Values of gap between filled and empty levels and maximum atomic spin moment in point defects in crystals that contain scandium

We computed the gap between filled and empty levels and maximum atomic spin moment of 7 point defects in crystals that contain scandium at the HSE03 level in the unnamed plane-wave code, and the table gathers the values. Structural relaxation was carried out separately, with PBEsol, ahead of these calculations.

```
crystal        crystal structure                                                                       defect  gap between filled and empty levels (eV)  max. spin moment of an atom (μB)
Y3ScAl4In4N12               P3m1                                   In vacancy (site 1 of 2), cell of 23 atoms                                      0.00                               0.4
ScZnAlO4                     R3m           Cu-doped, −3% biaxial strain in the (0001) plane, cell of 28 atoms                                      0.00                               0.6
Sc2GaInO6                     R3                                   Sc vacancy (site 1 of 2), cell of 39 atoms                                      0.45                               0.6
ScInCu2O4                  P-3m1  Cu-on-In antisite, −1% biaxial strain in the (0001) plane, cell of 32 atoms                                      0.46                               1.0
YScSiO5                       C2                                   middle pair of F dopants, cell of 32 atoms                                      0.51                               0.4
ScAl3O6                       R3                                   Al vacancy (site 1 of 3), cell of 39 atoms                                      0.53                               0.5
BaScIO2                     Cmcm                                                   Te-doped, cell of 30 atoms                                      0.66                               0.6
```

The mean gap between filled and empty levels is 0.18 eV among the 3 entries that contain aluminium and 0.52 eV among those that do not. The gap between filled and empty levels and the maximum atomic spin moment do not appear to be related in any systematic way here.